Calculations with SevenNet-0 in SevenNet 0.13.0 yielded the maximum shift of a host atom, defect formation energy and outward shift of the neighbours of 14 point defects in crystals that contain silicon, which are listed below.

```
crystal,crystal structure,defect,max. shift of a host atom (Å),defect formation energy (eV),mean outward shift of neighbours (Å)
Pd2PtIrSi4,Pm,"Ir vacancy, cell of 31 atoms",0.28,1.882,-0.1
MgSiN2,Pna2_1,"N vacancy (site 1 of 2), cell of 31 atoms",0.09,5.780,-0.1
NbWSi2C4,P3m1,"W vacancy, cell of 31 atoms",0.25,4.305,0.1
SiGe3O8,Immm,"O vacancy (site 2 of 3), cell of 35 atoms",0.74,4.485,-0.2
Ti6Si2B,P-62m,"Ti vacancy (14-fold site), cell of 26 atoms",0.11,2.708,0.1
Mg2SiSnO6,R3,"Mg-on-Sn antisite, cell of 40 atoms",0.16,0.666,0.0
SiC,zinc blende,"C-on-Si antisite, cell of 54 atoms",0.22,4.345,-0.2
CeCu2Si2,I4/mmm,"Ce vacancy, cell of 24 atoms",0.05,3.688,0.0
Si4SnC5,P3m1,"Sn-on-Si antisite (site 4 of 4), cell of 30 atoms",0.19,2.461,0.2
SiSn,R-3m,"Sn vacancy (next to 3 Si and 1 Sn), cell of 31 atoms",0.32,2.394,-0.3
Si5Sn,P2/m,"Sn-on-Si antisite (site 2 of 5), cell of 24 atoms",0.23,0.554,0.2
Si5GeN8,Pm,"Si vacancy (site 3 of 5), cell of 27 atoms",0.35,10.896,0.2
Si4GeSnC4,I-4,"Si-on-Sn antisite, cell of 40 atoms",0.21,-1.107,-0.2
Si3Ge2SnC2,P3m1,"Ge vacancy (site 2 of 2), cell of 31 atoms",0.47,0.435,-0.4
```

We find no systematic dependence of the defect formation energy on the outward shift of the neighbours among these crystals. Separating the 6 crystals that contain tin from the others gives mean values of the defect formation energy of 0.900 eV and 4.761 eV, respectively. The defect formation energy ranges from -1.107 eV for the Si-on-Sn antisite in Si4GeSnC4 to 10.896 eV for the Si vacancy in Si5GeN8.

Each defect is taken to be neutral, and the energies refer to atoms added or removed by exchange with the pure elements.